We ran PBEsol calculations in CP2K for 11 crystals of four elements. The table shows the resulting maximum atomic spin moment, volume per atom and density.

| crystal | structure | max. spin moment of an atom (μB) | volume per atom (Å³) | density (g/cm³) |
|---|---|---|---|---|
| MnCu2SnSe4 | I-42m | 4.51 | 23.608 | 5.421 |
| MnCu2SnSe4 | Amm2 | 4.48 | 23.658 | 5.410 |
| MnCu2SnSe4 | Pmm2 | 4.44 | 23.686 | 5.404 |
| CsFeMo2O8 | P-3m1 | 4.10 | 18.982 | 3.708 |
| ZrCrAgTe4 | P2/m | 3.57 | 27.295 | 6.618 |
| ZrCrAgSe4 | P2/m | 3.32 | 22.474 | 5.984 |
| VCuBr2F | P2/m | 3.07 | 19.669 | 4.952 |
| HfTiCr2N2 | Pm | 1.27 | 11.399 | 8.700 |
| MnCo2NiB4 | Pm | 1.17 | 7.697 | 7.409 |
| CdCuSn2O6 | R3 | 0.63 | 12.436 | 6.801 |
| Al5CoNi3Cu | P4mm | 0.43 | 11.961 | 6.018 |

As a rule, a larger maximum atomic spin moment comes with a larger volume per atom. There may be exceptions. Compare MnCu2SnSe4 (I-42m) (maximum atomic spin moment 4.51 μB, volume per atom 23.608 Å³) with ZrCrAgTe4 (maximum atomic spin moment 3.57 μB, volume per atom 27.295 Å³). MnCu2SnSe4 (I-42m) has the larger maximum atomic spin moment, yet the smaller volume per atom. Of all crystals in the table, MnCu2SnSe4 (I-42m) has the largest maximum atomic spin moment (4.51 μB). Al5CoNi3Cu has the smallest maximum atomic spin moment (0.43 μB). The mean maximum atomic spin moment is 4.19 μB for the 4 crystals that contain selenium. It is 2.03 μB for the remaining crystals.